Lattice parameter a, formation energy and density of crystals of space group P6_3/mcm, calculated values

Here are the calculated lattice parameter a, formation energy and density for 7 crystals of space group P6_3/mcm, obtained with PBE+D3(BJ) in CP2K.

```
crystal  a (Å)  formation energy (eV/atom)  density (g/cm³)
Ba3C     7.575                       0.365              3.9
La5Sb3   9.498                      -1.038              6.8
La5Pb3   9.560                      -0.573              7.9
Ba3Si    8.197                      -0.046              3.3
La5Sn3   9.500                      -0.713              6.5
Ba3Ge    8.243                      -0.218              3.6
Ba3B     7.801                       0.410              3.7
```

In most cases, the crystal with the higher formation energy has the smaller lattice parameter a. La5Pb3 and La5Sb3 go against this. The formation energy of La5Pb3 is higher (-0.573 eV/atom against -1.038 eV/atom), but its lattice parameter a is larger (9.560 Å against 9.498 Å). Split the table by whether the crystals contain lanthanum: the 3 that do average 9.519 Å in lattice parameter a, the others 7.954 Å.